### Crystals that contain silicon: densities of states near the Fermi level

Values of densities of states near the Fermi level for 11 crystals that contain silicon are given below. They were computed with GPAW using PBEsol. Crystal structures were relaxed with PBE before these calculations. Mean atomic mass is derived from the formula, not from the calculations.

| crystal | DOS within 0.2 eV of the Fermi level (states/eV per atom) | mean atomic mass (u) |
|---|---|---|
| HfTiSi (half-Heusler) | 2.36 | 84.81 |
| CoNiSiGe (P4mm) | 0.59 | 54.59 |
| Cu3SiTe (Pmmm) | 0.51 | 69.26 |
| HfPdSi2 (Pmma) | 0.49 | 85.27 |
| LiYAlSi2 (Imm2) | 0.47 | 35.80 |
| CoNiSiGe (P2_1) | 0.47 | 54.59 |
| Co3NiSi4 (R3) | 0.40 | 43.48 |
| CoNiSiGe (P2_1/m) | 0.38 | 54.59 |
| TaSiC2 (P6_3mc) | 0.34 | 58.26 |
| NiPdPt2Si4 (Pm) | 0.28 | 83.45 |
| SiGe2Sn (R3m) | 0.06 | 73.01 |

Among the crystals listed, density of states near the Fermi level is highest for HfTiSi and lowest for SiGe2Sn, with 2.36 states/eV per atom and 0.06 states/eV per atom respectively. Across the listed crystals, mean atomic mass and density of states near the Fermi level vary without a clear connection. HfTiSi and HfPdSi2 have nearly the same mean atomic mass (84.81 u and 85.27 u) but clearly different density of states near the Fermi level (2.36 states/eV per atom and 0.49 states/eV per atom).